## Effective electron mass, effective hole mass and minimum direct gap of crystals that contain arsenic

For 12 crystals that contain arsenic, the effective electron mass, effective hole mass and minimum direct gap were calculated with LDA in PySCF 2.15.1. The results are listed in the table below. Before these calculations, the structures had been relaxed with a different method, PBEsol. Unlike the calculated properties, the mean atomic mass requires nothing beyond the formula.

```json
[
  {"crystal": "Al2InSb2As", "structure": "I-4m2", "electron mass (mₑ)": 0.04, "hole mass (mₑ)": 0.09, "mean atomic mass (u)": 81.2, "minimum direct gap (eV)": 0.4},
  {"crystal": "Al2InAs3", "structure": "P3m1", "electron mass (mₑ)": 0.06, "hole mass (mₑ)": 0.16, "mean atomic mass (u)": 65.6, "minimum direct gap (eV)": 0.7},
  {"crystal": "Al3GaSb2As2", "structure": "P-4m2", "electron mass (mₑ)": 0.07, "hole mass (mₑ)": 0.14, "mean atomic mass (u)": 68.0, "minimum direct gap (eV)": 0.7},
  {"crystal": "BaLiAs", "structure": "P6_3/mmc", "electron mass (mₑ)": 0.33, "hole mass (mₑ)": 0.17, "mean atomic mass (u)": 73.1, "minimum direct gap (eV)": 0.9},
  {"crystal": "Ga2AsP", "structure": "P-4m2", "electron mass (mₑ)": 0.06, "hole mass (mₑ)": 0.13, "mean atomic mass (u)": 61.3, "minimum direct gap (eV)": 0.9},
  {"crystal": "Al4Sb3As", "structure": "P-4m2", "electron mass (mₑ)": 0.15, "hole mass (mₑ)": 0.18, "mean atomic mass (u)": 68.5, "minimum direct gap (eV)": 0.9},
  {"crystal": "Al2AsP", "structure": "P-4m2", "electron mass (mₑ)": 0.34, "hole mass (mₑ)": 0.28, "mean atomic mass (u)": 40.0, "minimum direct gap (eV)": 1.4},
  {"crystal": "Al4AsP3", "structure": "P-4m2", "electron mass (mₑ)": 0.31, "hole mass (mₑ)": 0.33, "mean atomic mass (u)": 34.5, "minimum direct gap (eV)": 1.4},
  {"crystal": "Al2InAsP2", "structure": "P3m1", "electron mass (mₑ)": 0.34, "hole mass (mₑ)": 0.24, "mean atomic mass (u)": 50.9, "minimum direct gap (eV)": 1.5},
  {"crystal": "LiMgAs", "structure": "half-Heusler", "electron mass (mₑ)": 0.13, "hole mass (mₑ)": 0.27, "mean atomic mass (u)": 35.4, "minimum direct gap (eV)": 1.6},
  {"crystal": "Al2AsP", "structure": "R3m", "electron mass (mₑ)": 0.33, "hole mass (mₑ)": 0.27, "mean atomic mass (u)": 40.0, "minimum direct gap (eV)": 2.1},
  {"crystal": "Al3AsP2", "structure": "P3m1", "electron mass (mₑ)": 0.32, "hole mass (mₑ)": 0.30, "mean atomic mass (u)": 36.3, "minimum direct gap (eV)": 2.3}
]
```

The mean effective electron mass is 0.09 mₑ for the 3 crystals that contain antimony and 0.25 mₑ for all others. There is a general tendency for the effective electron mass to be larger where the effective hole mass is larger. The tendency does not hold for Al4AsP3 and Al2InAsP2. The effective hole mass of Al4AsP3, 0.33 mₑ, is larger than that of Al2InAsP2, 0.24 mₑ, but its effective electron mass, 0.31 mₑ, is smaller than the 0.34 mₑ of Al2InAsP2. Another exception is LiMgAs. Its effective hole mass of 0.27 mₑ is larger than the 0.17 mₑ of BaLiAs, yet its effective electron mass, 0.13 mₑ, is smaller than that of BaLiAs (0.33 mₑ).